For 11 films with (11-20) faces, the table gives the band gap, surface energy, electron affinity and ionisation energy as calculated with PBEsol in VASP 6.6.1.

| crystal | crystal structure | film | band gap (eV) | surface energy (J/m²) | electron affinity (eV) | ionisation energy (eV) |
|---|---|---|---|---|---|---|
| Cs2SnF6(11-20) | P-3m1 | 12.6 Å | 5.16 | 0.3 | 2.78 | 7.948 |
| ScGaO3(11-20) | R3c | 5.2 Å | 2.92 | 1.3 | 3.67 | 6.597 |
| AlTlSeS(11-20) | R3m | 3.7 Å | 1.73 | 0.1 | 4.09 | 5.823 |
| TaCuO3(11-20) | R-3c | 7.8 Å | 1.36 | 1.1 | 4.36 | 5.715 |
| Cd2TeS(11-20) | P3m1 | 6.5 Å | 1.78 | 0.3 | 3.87 | 5.650 |
| AlGa3As3P(11-20) | R3m | 4.0 Å | 1.65 | 0.6 | 3.77 | 5.419 |
| Pb5TeSeS3(11-20) | R3m | 8.6 Å | 1.13 | 0.3 | 3.56 | 4.689 |
| GeSnTe2(11-20) | R3m | 4.3 Å | 0.47 | 0.3 | 3.95 | 4.415 |
| Li2SnN2(11-20) | P-3m1 | 6.5 Å | 0.83 | 1.5 | 3.57 | 4.406 |
| KBiS2(11-20) | R-3m | 10.2 Å | 1.19 | 0.5 | 3.19 | 4.383 |
| Ga4C3(11-20) | R-3m | 6.7 Å | 0.79 | 1.4 | 3.43 | 4.224 |

Crystals with a larger band gap mostly have a higher ionisation energy as well. Compare KBiS2(11-20) with GeSnTe2(11-20): the band gap is 1.19 eV and 0.47 eV, so KBiS2(11-20) has the larger band gap. The ionisation energy of KBiS2(11-20) (4.383 eV) is nevertheless lower than that of GeSnTe2(11-20) (4.415 eV). Highest value of band gap: Cs2SnF6(11-20), 5.16 eV. Lowest value: GeSnTe2(11-20), 0.47 eV.